Computed density and mean nearest-neighbour distance for a set of crystals of space group P4/mmm that contain sulfur

For 15 crystals of space group P4/mmm that contain sulfur, the table gives the density and mean nearest-neighbour distance as calculated with MACE-MPA-0. The calculations were run in MACE 0.3.16. The mean atomic mass is taken from the formula of each crystal and does not come from the calculations.

| crystal | density (g/cm³) | mean nearest-neighbour distance (Å) | mean atomic mass (u) |
|---|---|---|---|
| Na4OsSN2 | 4.14 | 2.3727 | 42.8 |
| ScMn2CuS4 | 4.38 | 2.3448 | 43.3 |
| SrZrSO2 | 4.45 | 2.3661 | 48.6 |
| BaGeSO2 | 5.38 | 2.3316 | 54.8 |
| TiPbSO2 | 6.77 | 2.2476 | 63.8 |
| BaZr2PbS6 | 4.71 | 2.7102 | 71.9 |
| KLaHf2S6 | 5.00 | 2.6605 | 72.7 |
| MgPbS2 | 5.26 | 2.8536 | 73.9 |
| Ge2TeS | 5.32 | 2.8748 | 76.2 |
| Y4BiSbS4 | 4.92 | 2.8751 | 81.5 |
| PbSnS2 | 6.19 | 2.9672 | 97.5 |
| ZnPb3Te2S2 | 7.05 | 3.0320 | 125.8 |
| CdPb3Te2S2 | 7.23 | 3.0869 | 131.7 |
| SnPb3Te2S2 | 7.07 | 3.1199 | 132.5 |
| HgPb3Te2S2 | 7.66 | 3.0665 | 142.7 |

The density ranges from 4.14 g/cm³ for Na4OsSN2 to 7.66 g/cm³ for HgPb3Te2S2. Across most of the table, the crystals with a higher density are also the ones with a higher mean atomic mass. This does not hold for TiPbSO2 and Y4BiSbS4. Although TiPbSO2 has the higher density of the two (6.77 g/cm³ against 4.92 g/cm³), its mean atomic mass is lower, at 63.8 u against 81.5 u. With a volume per atom of 27.5 Å³ against 15.7 Å³ for TiPbSO2, the atoms of Y4BiSbS4 take up more room. This is why Y4BiSbS4 is the less dense of the two even though its atoms are heavier, since density is the mean atomic mass divided by the volume per atom. The 5 crystals that contain tellurium have a mean density of 6.87 g/cm³, against 5.12 g/cm³ for the rest. In the series ZnPb3Te2S2 7.05 g/cm³, CdPb3Te2S2 7.23 g/cm³, HgPb3Te2S2 7.66 g/cm³, only one element changes, moving down a group of the periodic table, and the density rises at each step.